## Crystals of four elements: shear modulus, bulk modulus and formation energy

This entry collects the shear modulus, bulk modulus and formation energy of 9 crystals of four elements. The values are results of PET-OMat-S calculations performed with UPET 0.3.1.

| crystal | structure | shear modulus (GPa) | bulk modulus (GPa) | formation energy (eV/atom) |
|---|---|---|---|---|
| Zr3Hf2NbN6 | P3m1 | 140.11 | 246.9 | -1.645 |
| ScAlGa2N4 | Pm | 79.88 | 161.5 | -0.990 |
| Sc4Ga2PtIr | R-3m | 38.95 | 111.2 | -0.851 |
| Pb10TeSeS8 | P-1 | 24.75 | 47.5 | -0.528 |
| NiIrSiGe | P2_1/m | 66.97 | 165.7 | -0.454 |
| NiIr2RuSi8 | Pmmm | 37.18 | 169.8 | -0.419 |
| Al2Ga5InAs8 | Pm | 35.66 | 58.9 | -0.342 |
| Al2GaIn9N12 | P31m | 61.43 | 128.8 | -0.186 |
| CdGeBiN | P3m1 | 11.74 | 46.6 | 0.352 |

The highest formation energy in the table belongs to CdGeBiN (0.352 eV/atom). The lowest is that of Zr3Hf2NbN6 (-1.645 eV/atom). As a rule, the formation energy and the shear modulus move in opposite directions in this table, although individual crystals may depart from this. An exception is found in Al2GaIn9N12 and Pb10TeSeS8. The formation energy of Al2GaIn9N12 is higher (-0.186 eV/atom against -0.528 eV/atom), but its shear modulus, at 61.43 GPa, is higher than that of Pb10TeSeS8, at 24.75 GPa. A further exception is found in NiIrSiGe and Sc4Ga2PtIr: NiIrSiGe has the higher formation energy (-0.454 eV/atom against -0.851 eV/atom), yet its shear modulus (66.97 GPa) is higher than that of Sc4Ga2PtIr (38.95 GPa).